Here we gather the calculated formation energy, mean nearest-neighbour distance and density of states near the Fermi level of 9 crystals that contain boron. Every value was obtained with rVV10 using Quantum ESPRESSO.

| crystal | formation energy (eV/atom) | mean nearest-neighbour distance (Å) | DOS within 0.2 eV of the Fermi level (states/eV per atom) |
|---|---|---|---|
| B2AsN (P-3m1) | 0.047 | 1.716 | 0.1 |
| B3As (Cm) | 0.630 | 1.763 | 0.3 |
| AlBAs2 (P-3m1) | 0.180 | 2.211 | 0.4 |
| B2SbN (P-3m1) | 0.542 | 1.822 | 0.2 |
| BN (WC type) | 1.343 | 1.835 | 0.2 |
| AlB3As2N2 (Pmm2) | 0.076 | 1.673 | 0.2 |
| InAuB2C2 (P-3m1) | 0.409 | 2.010 | 0.4 |
| BSbN2 (P-6m2) | 1.441 | 1.956 | 0.4 |
| Al2B2SbN3 (P-6m2) | 1.973 | 2.201 | 0.5 |

On the whole, the density of states near the Fermi level and the mean nearest-neighbour distance rise together: where the density of states near the Fermi level is higher, the mean nearest-neighbour distance is mostly larger too, with some exceptions. B3As and BN run against this tendency. B3As has the higher density of states near the Fermi level (0.3 states/eV per atom against 0.2 states/eV per atom), while its mean nearest-neighbour distance of 1.763 Å is smaller than the 1.835 Å of BN. The two ends of the table in mean nearest-neighbour distance are AlBAs2, with 2.211 Å, and AlB3As2N2, with 1.673 Å, the former having the largest mean nearest-neighbour distance and the latter the smallest mean nearest-neighbour distance.